# Degree of spin polarisation near the Fermi level and maximum atomic spin moment calculated for crystals that contain iron

Calculations with optB88-vdW in SIESTA give the degree of spin polarisation near the Fermi level and maximum atomic spin moment of the 18 crystals that contain iron listed in the table below. The geometry of each crystal comes from an earlier relaxation with PBE, which is a different method from the one used here.

| crystal | structure | degree of spin polarisation (%) | max. spin moment of an atom (μB) |
|---|---|---|---|
| Fe7Pd | Cmmm | 4.9 | 2.666 |
| Sc2Al3Fe | R-3m | 19.0 | 1.788 |
| Fe7Co | Cmmm | 19.2 | 2.474 |
| FePd4 | R-3m | 23.6 | 3.024 |
| FeIr3 | Cu3Au type | 32.1 | 2.735 |
| Fe2Ni5Ir | I4/mmm | 35.8 | 2.912 |
| La2TiFeO6 | P4/mmm | 41.9 | 2.888 |
| Y4MgScFe2 | R-3m | 44.5 | 2.228 |
| MnFeNi2 | Pmmm | 44.5 | 3.334 |
| Mn3FeSi4 | R3 | 44.7 | 0.779 |
| MnFe7 | Cmmm | 45.3 | 2.225 |
| FePd3 | Cu3Au type | 47.7 | 3.332 |
| MnFe3Ni3Pd | P4mm | 52.9 | 3.425 |
| FeAu4 | R-3m | 53.5 | 2.938 |
| LiScFe2O4 | P4/mmm | 59.4 | 2.590 |
| La2FeCoO6 | P4/mmm | 68.6 | 2.838 |
| Al2FeB6 | R-3m | 68.9 | 1.776 |
| Fe3CoNiPd | P4mm | 73.4 | 2.936 |

The highest degree of spin polarisation near the Fermi level in the table belongs to Fe3CoNiPd (73.4 %), the lowest to Fe7Pd (4.9 %). In this set of crystals, knowing the maximum atomic spin moment tells us little about the degree of spin polarisation near the Fermi level. The two show no clear connection. La2TiFeO6 and Fe3CoNiPd have nearly the same maximum atomic spin moment, 2.888 μB and 2.936 μB, but clearly different degree of spin polarisation near the Fermi level: 41.9 % for La2TiFeO6 and 73.4 % for Fe3CoNiPd.